This table gives elastic constant C33, density and minimum optical phonon frequency for 7 crystals that contain silicon. None of these values are measured. They come from MACE-MPA-0 calculations carried out in MACE. The mean atomic mass in the table is not a result of the calculations. It follows directly from the formula.

| crystal | structure | mean atomic mass (u) | C33 (GPa) | density (g/cm³) | min. optical phonon at Γ (cm⁻¹) |
|---|---|---|---|---|---|
| Pd4SiGe3 | I4mm | 84 | 240.4 | 8.996 | 32.4 |
| NiSiBi2O6 | R3 | 60 | 171.6 | 8.598 | 88.0 |
| Ni2SiGe | P4/mmm | 55 | 125.8 | 7.096 | 23.2 |
| CoNiWSi6 | P3m1 | 52 | 252.0 | 6.247 | 80.7 |
| LaGdSi4 | I-4m2 | 68 | 147.2 | 5.554 | 88.8 |
| V2SiS2N2 | P-6m2 | 32 | 307.2 | 4.503 | 93.4 |
| SiC | wurtzite | 20 | 572.8 | 3.135 | 260.6 |

The density and the minimum optical phonon frequency tend to move in opposite directions here: a higher density usually comes with a lower minimum optical phonon frequency. Pd4SiGe3 and Ni2SiGe go against this trend. Pd4SiGe3 has the higher density of the two (8.996 g/cm³ against 7.096 g/cm³), yet its minimum optical phonon frequency (32.4 cm⁻¹) is higher than that of Ni2SiGe (23.2 cm⁻¹). The minimum optical phonon frequency is highest for SiC (260.6 cm⁻¹) and lowest for Ni2SiGe (23.2 cm⁻¹).